Here we have 9 crystals of space group R3m. Their volume per atom and formation energy were computed with MACE-MPA-0, using MACE.

| crystal | volume per atom (Å³) | formation energy (eV/atom) |
|---|---|---|
| Hg2AsCl | 31.6 | -0.20 |
| SrCaBrCl3 | 28.8 | -2.45 |
| Hg6PbS7 | 28.3 | -0.16 |
| Mg5Zn3S8 | 17.5 | -1.02 |
| ScGa3B3 | 16.2 | 0.23 |
| Al7GaNi4 | 15.2 | -0.44 |
| TaCuIr3W | 15.1 | 0.01 |
| Mg2HfTiO6 | 13.1 | -2.89 |
| B2AsN | 10.0 | 0.06 |

- The highest formation energy in the table belongs to ScGa3B3 (0.23 eV/atom), the lowest to Mg2HfTiO6 (-2.89 eV/atom).
- The volume per atom and the formation energy appear to vary independently across this table.
- Although SrCaBrCl3 and Hg6PbS7 share nearly the same volume per atom, 28.8 Å³ and 28.3 Å³, their formation energies of -2.45 eV/atom and -0.16 eV/atom are clearly different.